For 11 crystals of space group F-43m, the table gives Fermi velocities as calculated with r2SCAN in VASP. Before these calculations, all structures had been relaxed with PBEsol. The mean atomic mass needs no calculation beyond the formula.

| crystal | mean Fermi velocity (×10⁵ m/s) | mean atomic mass (u) |
|---|---|---|
| ZrHfAlPt | 2.5 | 123 |
| GaInAgPt | 7.8 | 122 |
| CuAgAuSn | 11.4 | 122 |
| ErYInCd | 1.9 | 121 |
| ScTaZnRe | 3.6 | 119 |
| ZnNiAuPd | 5.2 | 107 |
| ZrHfAlPd | 2.4 | 101 |
| ZrHfAlNi | 2.1 | 89 |
| MnFeCoSn | 2.7 | 72 |
| CoNi2Cu | 3.0 | 60 |
| FeCoNi2 | 2.9 | 58 |

The mean atomic mass does not follow the Fermi velocity in any clear way here. At 11.4 ×10⁵ m/s, the Fermi velocity of CuAgAuSn is the highest in the table. At 1.9 ×10⁵ m/s, that of ErYInCd is the lowest. The series ZrHfAlNi 2.1 ×10⁵ m/s, ZrHfAlPd 2.4 ×10⁵ m/s, ZrHfAlPt 2.5 ×10⁵ m/s replaces one element by the next in its group, and each step raises the Fermi velocity.